**Calculated electron affinity and minimum direct gap of films with (10-10) faces**

Below are the electron affinity and minimum direct gap of 7 films with (10-10) faces. All values come from calculations with revTPSS in VASP 6.6.1. The crystal structures were relaxed beforehand with PBEsol.

| crystal | crystal structure | film | electron affinity (eV) | minimum direct gap (eV) |
|---|---|---|---|---|
| BeO(10-10) | wurtzite | 9.3 Å | 1.177 | 6.0 |
| AlN(10-10) | wurtzite | 16.2 Å | 2.752 | 3.0 |
| ZnBe3Cd2Te3Se3(10-10) | P31m | 18.3 Å | 3.586 | 1.8 |
| CdTe(10-10) | – | 12 Å, Te at the surface | 3.831 | 1.5 |
| Cd3Te2Se(10-10) | – | 12 Å, Se at the surface | 4.140 | 1.4 |
| HgS(10-10) | P6_3mc | 3.6 Å | 4.096 | 1.0 |
| Si(10-10) | P6_3/mmc | 10.0 Å, H-capped | 3.847 | 0.8 |

Crystals with a larger minimum direct gap tend to have a smaller electron affinity, though not without exception. Compare Cd3Te2Se(10-10) with Si(10-10): the minimum direct gap is larger for Cd3Te2Se(10-10) (1.4 eV) than for Si(10-10) (0.8 eV), while the electron affinity of Cd3Te2Se(10-10) (4.140 eV) is larger than that of Si(10-10) (3.847 eV). This is an exception to the tendency.